**Results for crystals of space group I-4m2 that contain tellurium: lattice parameter a and band gap**

Calculations with PBEsol in Quantum ESPRESSO gave the lattice parameter a and band gap of 10 crystals of space group I-4m2 that contain tellurium. These values are collected in the table. The mean atomic mass was worked out from the formula. The calculations did not produce it.

```
crystal	a (Å)	mean atomic mass (u)	band gap (eV)
Hg5Te3Se2	4.531	154	0.000
Al2CuAsTe2	4.150	75	0.801
HgTe	5.873	164	0.000
GeSb2Te4	6.017	118	0.000
MgPb4Te3Se2	5.129	139	0.426
Mg5TeSe4	4.279	57	1.815
Cd3Hg2Te5	4.620	138	0.000
Hg5Te4Se	4.576	159	0.000
Mg2ZnTe3	4.450	83	1.760
MgHg4Te5	4.618	146	0.000
```

The lattice parameter a tends to fall as the band gap rises. It is mostly smaller where the band gap is larger. MgPb4Te3Se2 is an exception. Its band gap is larger than that of Hg5Te3Se2, 0.426 eV against 0.000 eV. Yet its lattice parameter a is larger, 5.129 Å against 4.531 Å.